### Calculated formation energy and net spin moment per atom of crystals that contain chromium

Calculations with PBE+U in VASP give the formation energy and net spin moment per atom of the 8 crystals that contain chromium collected in the table. The column for mean atomic mass is included for comparison. It is fixed by the formula rather than obtained from the calculations.

| crystal | structure | formation energy (eV/atom) | net moment per atom (μB) | mean atomic mass (u) |
|---|---|---|---|---|
| Li4Cr2O5 | Fddd | −2.20 | 0.000 | 19.25 |
| MnCr2F12 | I-42d | −2.47 | 0.467 | 25.79 |
| CaCrFeO4 | Pmmn | −2.45 | 0.000 | 30.27 |
| SrTi2Cr2O9 | Pmmn | −2.83 | 0.286 | 30.81 |
| CsCr4O8 | I4/m | −2.10 | 0.692 | 36.07 |
| CrAg3O3 | P4_2/mnm | −0.77 | 0.400 | 60.51 |
| VCrBi2O6 | C2/c | −2.03 | 0.500 | 61.69 |
| CrTl5O4 | Pmmn | −1.07 | 0.000 | 113.79 |

Compare CaCrFeO4 and SrTi2Cr2O9. Their mean atomic mass is almost equal, at 30.27 u and 30.81 u, whereas the net spin moment per atom is 0.000 μB for the one and 0.286 μB for the other. Knowing the mean atomic mass of a crystal in this table tells us little about its net spin moment per atom.